For 10 crystals that contain tellurium, the effective electron masses were calculated with rev-vdW-DF2 using VASP 6.6.1. The results are collected in the following table. The crystal structures were relaxed beforehand with PBEsol. Unlike the other columns, the mean atomic mass is not obtained from the calculations but from the composition.

```
crystal           electron mass (mₑ)  mean atomic mass (u)
KLiTe (P4/nmm)                 0.242                  57.9
MgGa2TeSe3 (P1)                0.166                  75.5
Ge3TeSeS (Cm)                  0.156                  76.1
MgGa2Te2Se2 (C2)               0.167                  82.4
Mg3CdTe4 (Pm)                  0.152                  87.0
Mg2ZnCdTe4 (Pm)                0.134                  92.1
MgGa2Te4 (I-4)                 0.388                  96.3
MgZn2CdTe4 (Pm)                0.096                  97.2
Zn2Cd2SnTe5 (Cm)               0.532                 111.2
ZnPbTe2 (R3m)                  0.376                 131.9
```

Within this set, the effective electron mass shows no evident dependence on the mean atomic mass. Taking the 6 crystals that contain magnesium as a group gives a mean effective electron mass of 0.184 mₑ, compared with 0.327 mₑ for the rest of the table.